We collect here the volume per atom and density of 6 crystals that contain titanium. Each value was computed with PBEsol+D3(BJ) using Quantum ESPRESSO.

```
crystal,structure,volume per atom (Å³),density (g/cm³)
TiAl3,I4/mmm,15.04,3.56
TiAs,NiAs type,16.56,6.16
TiNi,CsCl type,12.70,6.97
TiMo,Cmmm,14.92,8.00
TiPd,P4/mmm,14.54,8.81
TiAu,CsCl type,16.16,12.58
```

Knowing the volume per atom of a crystal in this table says little about its density. In g/cm³, density equals 1.6605 times the mean atomic mass in u divided by the volume per atom in Å³.